The values in the table below are the Young's modulus and volume per atom of 9 crystals that contain cadmium, calculated with PBE+D4 using CP2K 2026.2.

| crystal | structure | Young's modulus (GPa) | volume per atom (Å³) |
|---|---|---|---|
| CaCdI4 | P2/m | 21 | 37.477 |
| CaCdCl4 | P2/m | 25 | 26.126 |
| CdHgTeS | Pmm2 | 31 | 30.299 |
| CdTe | zinc blende | 34 | 35.145 |
| CdSe | wurtzite | 37 | 28.917 |
| CdSe | zinc blende | 38 | 28.883 |
| Li2CdSiSe4 | I-4 | 39 | 23.908 |
| CdS | zinc blende | 44 | 25.579 |
| CdSe | rock salt | 83 | 23.000 |

The Young's modulus tends to move opposite to the volume per atom, in the sense that crystals whose volume per atom is larger mostly have a lower Young's modulus. CdTe and CaCdCl4 go against the trend. With a volume per atom of 35.145 Å³, CdTe lies above CaCdCl4 at 26.126 Å³, while its Young's modulus is higher, at 34 GPa against 25 GPa. The highest Young's modulus belongs to CdSe (rock salt) and the lowest Young's modulus belongs to CaCdI4, with values of 83 GPa and 21 GPa. If you separate out the 4 crystals that contain selenium, their mean Young's modulus is 49 GPa, against 31 GPa for the remaining ones. With each step down the group for the one element that changes, the Young's modulus decreases, as the series CdS 44 GPa, CdSe (zinc blende) 38 GPa, CdTe 34 GPa shows.